Values of gap between filled and empty levels and maximum atomic spin moment obtained for point defects in crystals that contain germanium

This section records the gap between filled and empty levels and maximum atomic spin moment calculated for 15 point defects in crystals that contain germanium. All values came from PBE+D3(BJ) calculations carried out in CP2K. The structures used here had previously been relaxed with PBE.

```
crystal     crystal structure                                             defect  gap between filled and empty levels (eV)  max. spin moment of an atom (μB)
GeS2                        –                Ge vacancy, sheet, cell of 35 atoms                                      0.49                              0.63
La3CuGeSe7               P6_3  Ge-on-Se antisite (site 1 of 3), cell of 24 atoms                                      0.30                              1.26
In2Ge2O7                 C2/m                         Pb-doped, cell of 33 atoms                                      0.00                              0.29
KAgGeF6                 F-43m                         Sb-doped, cell of 36 atoms                                      0.12                              0.42
SiGeO4                 C222_1                   F interstitial, cell of 25 atoms                                      0.48                              0.59
GeC                  wurtzite                   H interstitial, cell of 49 atoms                                      0.30                              0.51
Si2GeO6                    C2                                             25% Al                                      0.00                              0.27
ZnGeO3                    R-3                                             25% Ga                                      0.00                              0.15
Si2GeN4                    Pm         Si vacancy (site 4 of 4), cell of 27 atoms                                      0.00                              0.00
Si4GeC5                    Cm          C vacancy (site 3 of 5), cell of 29 atoms                                      0.00                              0.36
Si3Ge3N8                 P31c                         Sb-doped, cell of 28 atoms                                      0.26                              0.43
GeSnO4                   Cmmm                   F interstitial, cell of 25 atoms                                      0.90                              0.76
GeSe                        –                  As-doped, sheet, cell of 32 atoms                                      0.45                              0.51
GeO2                 P4_2/mnm                   F interstitial, cell of 25 atoms                                      1.16                              0.70
Ge3N4                    P31c                          C-doped, cell of 28 atoms                                      1.16                              0.84
```

Crystals with a larger maximum atomic spin moment tended to have a larger gap between filled and empty levels as well. One exception was the Ge-on-Se antisite in La3CuGeSe7, whose maximum atomic spin moment of 1.26 μB was larger than the 0.63 μB of the Ge vacancy in GeS2, while its gap between filled and empty levels, 0.30 eV, was smaller than that of the Ge vacancy in GeS2, 0.49 eV.